## Data: density of states near the Fermi level and density of crystals of four elements

The table lists density of states near the Fermi level and density for 13 crystals of four elements, calculated with WC in SIESTA 5.4.2. Mean atomic mass is fixed by the formula and is not a calculated quantity.

```
crystal	structure	DOS within 0.2 eV of the Fermi level (states/eV per atom)	mean atomic mass (u)	density (g/cm³)
CuAgPtSn	F-43m	0.331	121.3	12.5
AuPdSiSb	P3m1	0.399	113.3	9.6
NbSnPb2O6	I4/m	0.190	72.2	8.6
Cu2PbPN	P4/mmm	0.577	75.9	8.0
InCd2SbO2	I4/mmm	0.144	82.2	7.4
LiCu2AgTe2	P-3m1	0.069	82.9	7.2
Sr2NbPbO6	P4/mmm	0.085	57.1	6.4
Cu2AuAsS4	P-42m	0.450	65.9	5.6
Mg2ZnCuO4	R3m	0.384	30.2	5.3
Li4ZnIn2Co	R3m	0.454	47.7	5.2
Cs2LiGaI6	P4/mmm	0.304	110.4	4.9
LiInSnSb2	P-4m2	0.526	96.8	4.9
GaSb2AsP2	Imm2	0.288	75.0	4.7
```

No clear connection between density of states near the Fermi level and density is apparent here. The density of states near the Fermi level of Cu2PbPN, 0.577 states/eV per atom, is the highest in the table. That of LiCu2AgTe2, 0.069 states/eV per atom, is the lowest. The mean density of states near the Fermi level is 0.201 states/eV per atom among the 4 crystals that contain oxygen and 0.378 states/eV per atom among the others.